# Minimum optical phonon frequency and elastic constant C11 for crystals that contain tungsten

The table lists the minimum optical phonon frequency and elastic constant C11 of 9 crystals that contain tungsten, calculated with EAM in LAMMPS.

```
crystal,structure,min. optical phonon at Γ (cm⁻¹),C11 (GPa)
TaAl10W,P312,36.03,110
Ti2TaCo8W,R3m,58.25,287
CuPt2W,P4/mmm,70.39,291
AgW3,R-3m,81.89,422
Ti5W3,Im-3m,86.43,261
Ti4W5,P-3m1,102.39,374
W5Mo3,R32,108.34,442
AgW4,I4/m,121.80,404
W3Mo4,R3m,140.57,473
```

Sorting by minimum optical phonon frequency roughly sorts by elastic constant C11 too: a higher minimum optical phonon frequency mostly goes with a higher elastic constant C11. Compare Ti5W3 and CuPt2W: the minimum optical phonon frequency of Ti5W3 is higher (86.43 cm⁻¹ against 70.39 cm⁻¹), while its elastic constant C11 of 261 GPa is lower than the 291 GPa of CuPt2W. Across the table the elastic constant C11 ranges from 110 GPa for TaAl10W to 473 GPa for W3Mo4.